The table collects PBEsol results from the unnamed code for the density of states near the Fermi level and maximum atomic spin moment of 7 point defects in crystals that contain carbon.

```
crystal,crystal structure,defect,DOS within 0.4 eV of the Fermi level (states/eV per atom),max. spin moment of an atom (μB)
TiMo3Si2C2,P3m1,8.33% Fe,0.53,0.973
Mn3SnC,Pm-3m,"Cl-doped, cell of 35 atoms",0.83,1.003
Hf5VC2N4,Cm,"Ta-doped, cell of 36 atoms",0.31,1.030
CrMoCN,P3m1,"Bi-doped, cell of 36 atoms",0.48,1.052
TaNbC2,C2/m,"Cr-doped, cell of 32 atoms",0.35,1.585
Hf2CrCN2,P3m1,"Hf vacancy (next to 3 C and 3 N), cell of 23 atoms",0.36,1.890
Nb2W2CN3,Pm,"Mn-doped, cell of 24 atoms",0.20,2.174
```

The maximum atomic spin moment mostly decreases as the density of states near the Fermi level increases: a higher density of states near the Fermi level usually comes with a smaller maximum atomic spin moment. The Hf vacancy in Hf2CrCN2 departs from this trend: its density of states near the Fermi level is higher than that of Ta-doped Hf5VC2N4 (0.36 states/eV per atom against 0.31 states/eV per atom), yet its maximum atomic spin moment is larger (1.890 μB against 1.030 μB). The 4 crystals that contain nitrogen have a mean density of states near the Fermi level of 0.34 states/eV per atom, and the others one of 0.57 states/eV per atom.